For each of 15 films that contain zinc, the following table gives the minimum direct gap and ionisation energy as calculated with HSE06@PBE in GPAW. The geometries used here come from an earlier relaxation with PBE.

```
crystal           crystal structure                    film  minimum direct gap (eV)  ionisation energy (eV)
MgZnF4(100)                    Cmmm                   6.7 Å                      6.7                   11.04
CaZnF4(001)                  I4_1/a                  11.2 Å                      7.3                   10.32
InGaZnO4(11-20)                 R3m                   8.4 Å                      3.1                    7.50
MgZn3O4(11-20)                 P3m1                   4.9 Å                      3.6                    7.34
Zn3SO2(100)                    Imm2                   7.0 Å                      3.2                    7.31
ZnCd2SeS2(11-20)               P3m1                   8.3 Å                      2.6                    6.61
ZnCdHgS3(010)                    Cm                   8.1 Å                      2.3                    6.61
Zn3TeSeS(010)                    Cm                   4.1 Å                      3.5                    6.45
Zn2CdSe2S(010)                   Cm                   6.1 Å                      2.7                    6.45
ZnSe(110)               zinc blende                  18.3 Å                      2.4                    6.36
Mg2ZnTe2S(11-20)               P3m1                   8.7 Å                      2.7                    6.23
ZnBe3TeSe2S(010)                 Cm                   3.8 Å                      3.0                    6.08
Zn3Te2S(10-10)                    –  11 Å, S at the surface                      2.1                    6.00
Zn2TeSe(110)                      –  9 Å, Se at the surface                      2.1                    5.95
CaZn2As2(11-20)               P-3m1                   8.4 Å                      1.5                    4.56
```

- Across the table, the minimum direct gap ranges from 1.5 eV for CaZn2As2(11-20) to 7.3 eV for CaZnF4(001).
- Crystals with a larger minimum direct gap tend to have a higher ionisation energy as well.
- Compared with ZnCdHgS3(010), ZnBe3TeSe2S(010) has a larger minimum direct gap (3.0 eV vs. 2.3 eV) and still a lower ionisation energy (6.08 eV vs. 6.61 eV), contrary to the trend.